## Results for point defects in crystals that contain gallium: defect formation energy, outward shift of the neighbours and maximum shift of a host atom

The table lists the defect formation energy, outward shift of the neighbours and maximum shift of a host atom of 7 point defects in crystals that contain gallium, calculated with PBEsol in the unnamed plane-wave code.

| crystal | crystal structure | defect | defect formation energy (eV) | mean outward shift of neighbours (Å) | max. shift of a host atom (Å) |
|---|---|---|---|---|---|
| Ga2AsP | Cm | P vacancy, −0.75% biaxial strain in the (11-20) plane, cell of 35 atoms | 3.17 | -0.2 | 0.76 |
| AlGa5As4N2 | P3m1 | As vacancy (site 3 of 4), cell of 47 atoms | 2.25 | -0.4 | 0.85 |
| AlGa3P2N2 | P3m1 | Al-on-Ga antisite (site 1 of 3), +2.4% biaxial strain in the (0001) plane, cell of 32 atoms | -1.14 | -0.1 | 0.06 |
| AlGa2InO6 | Cm | O vacancy (next to 2 Ga and 1 In), cell of 29 atoms | 3.01 | -0.1 | 0.53 |
| GaInAs2 | P-4m2 | In vacancy (site 1 of 2), cell of 23 atoms | 3.08 | -0.5 | 0.49 |
| Ga4BSb2As3 | R3m | B-on-Ga antisite (site 1 of 4), cell of 40 atoms | 1.71 | -0.3 | 0.27 |
| AlGaAsN | P3m1 | Ga-on-Al antisite, cell of 36 atoms | 0.61 | 0.0 | 0.03 |

At the extremes of defect formation energy lie the P vacancy in Ga2AsP, with 3.17 eV, and the Al-on-Ga antisite in AlGa3P2N2, with -1.14 eV. Crystals with a larger maximum shift of a host atom tend to have a higher defect formation energy as well. Compared with the In vacancy in GaInAs2, the As vacancy in AlGa5As4N2 has a larger maximum shift of a host atom, 0.85 Å against 0.49 Å, and nevertheless a lower defect formation energy, 2.25 eV against 3.08 eV. For the 3 crystals that contain nitrogen, the defect formation energy averages 0.57 eV, compared with 2.74 eV for the rest. Each defect is neutral. The reference for exchanged atoms is the corresponding pure element.